# Lattice parameter c, density, lattice parameter b and mean nearest-neighbour distance of crystals of space group Pm that contain boron

Lattice parameter c, density, lattice parameter b and mean nearest-neighbour distance of 8 crystals of space group Pm that contain boron, from WC calculations in SIESTA 5.4.2.

```
crystal      c (Å)  density (g/cm³)  b (Å)  mean nearest-neighbour distance (Å)
Fe3CoB4     5.3056              7.2  2.974                                1.960
Mn3CoB4     5.3105              6.9  3.007                                1.981
CoNi3B4     5.4107              7.3  2.974                                1.951
VCrB7C      5.4685              4.3  2.833                                1.798
AlGa2BP2N2  5.8386              4.1  3.344                                1.870
CoPd3B4     5.9627              9.0  3.108                                2.006
AlBSbAs     6.8734              4.6  3.846                                2.292
CoPt3B4     7.2964             13.5  3.164                                2.014
```

Mostly, a crystal with a larger lattice parameter b also has a larger lattice parameter c. Against the trend, Mn3CoB4 has a larger lattice parameter b than VCrB7C, 3.007 Å against 2.833 Å, while its lattice parameter c of 5.3105 Å is smaller than the 5.4685 Å of VCrB7C. CoNi3B4 5.4107 Å, CoPd3B4 5.9627 Å, CoPt3B4 7.2964 Å: only one element changes, down a group, and lattice parameter c increases each time. CoPt3B4 has the largest lattice parameter c (7.2964 Å), and Fe3CoB4 has the smallest lattice parameter c (5.3056 Å).